For 15 cadmium vacancies, the outward shift of the neighbours, maximum shift of a host atom and defect formation energy were computed at the PBEsol level with the unnamed plane-wave code. The table gives the results.

\begin{tabular}{lrrrrr}
\hline
crystal & crystal structure & defect & mean outward shift of neighbours (Å) & max. shift of a host atom (Å) & defect formation energy (eV) \\
\hline
Cd2SeS & P4/mmm & Cd vacancy (next to 2 S and 4 Se), cell of 31 atoms & 0.107 & 0.2 & 2.11 \\
CdPtF6 & R-3 & Cd vacancy, cell of 31 atoms & 0.074 & 0.1 & 5.65 \\
CsCd4As3 & R-3m & Cd vacancy (4-fold site), cell of 31 atoms & 0.016 & 0.3 & 1.06 \\
Cd2AsP3 & C2 & Cd vacancy, cell of 23 atoms & -0.010 & 0.1 & 2.40 \\
Cd3Pd & Cu3Au type & Cd vacancy, cell of 31 atoms & -0.056 & 0.1 & 0.36 \\
ZnCd6Se3S4 & R3m & Cd vacancy (site 4 of 6), cell of 41 atoms & -0.109 & 0.2 & 3.86 \\
Cd3Hg2S5 & R3m & Cd vacancy (site 3 of 3), cell of 29 atoms & -0.133 & 0.2 & 3.67 \\
Cd3SeS2 & Cm & Cd vacancy (site 5 of 6), cell of 35 atoms & -0.143 & 0.3 & 3.75 \\
CdHgS2 & R3m & Cd vacancy, cell of 27 atoms & -0.144 & 0.2 & 3.63 \\
Zn2Cd2HgS5 & R3m & Cd vacancy (site 2 of 2), cell of 29 atoms & -0.183 & 0.2 & 3.47 \\
Zn3Cd4SeS6 & R3m & Cd vacancy (site 1 of 4), cell of 41 atoms & -0.216 & 0.2 & 3.70 \\
Ga2CdSe4 & I-4 & Cd vacancy, +3\% biaxial strain in the (001) plane, cell of 34 atoms & -0.255 & 0.3 & 3.19 \\
Zn3Cd2Se4S & R3m & Cd vacancy (next to 4 Se), cell of 29 atoms & -0.288 & 0.3 & 2.85 \\
HgCdTe2 & P3m1 & Cd vacancy, cell of 35 atoms & -0.295 & 0.3 & 2.12 \\
MgCdSeS & Pmm2 & Cd vacancy, cell of 31 atoms & -0.382 & 0.9 & 3.72 \\
\hline
\end{tabular}

The outward shift of the neighbours and the maximum shift of a host atom tend to move in opposite directions. Where the outward shift of the neighbours is larger, the maximum shift of a host atom is mostly smaller. Compare the Cd vacancy in CsCd4As3 and the Cd vacancy in CdHgS2: the outward shift of the neighbours is 0.016 Å for the Cd vacancy in CsCd4As3 and −0.144 Å for the Cd vacancy in CdHgS2, while the maximum shift of a host atom is 0.3 Å and 0.2 Å. Against the tendency, the maximum shift of a host atom of the Cd vacancy in CsCd4As3 is larger. The outward shift of the neighbours is largest for the Cd vacancy in Cd2SeS at 0.107 Å and smallest for the Cd vacancy in MgCdSeS at −0.382 Å.